For this part of the report we calculated the Debye temperature, mean nearest-neighbour distance and Poisson's ratio of 7 crystals of space group P4/nmm using SevenNet-l3i5 in SevenNet, and the results are collected in the table.

| crystal | elastic Debye temperature (K) | mean nearest-neighbour distance (Å) | Poisson's ratio |
|---|---|---|---|
| ZrTiC2 | 760.8 | 2.1965 | 0.205 |
| MnAlPb | 236.5 | 2.6290 | 0.173 |
| ThSeO | 278.9 | 2.6532 | 0.317 |
| ReMoO6 | 493.8 | 1.8449 | 0.272 |
| MnAlSn | 322.2 | 2.6210 | 0.240 |
| ScHfN2 | 545.4 | 2.2157 | 0.271 |
| MgCdO2 | 453.1 | 2.1377 | 0.316 |

Most of the time, the crystals whose Debye temperature is higher are the ones whose mean nearest-neighbour distance is smaller. One case that goes against this is ZrTiC2 compared with ReMoO6. With a Debye temperature of 760.8 K against 493.8 K, ZrTiC2 has the higher Debye temperature, but its mean nearest-neighbour distance of 2.1965 Å is larger than the 1.8449 Å of ReMoO6. ThSeO comes out with the largest mean nearest-neighbour distance in the table, 2.6532 Å, while ReMoO6 has the smallest, 1.8449 Å.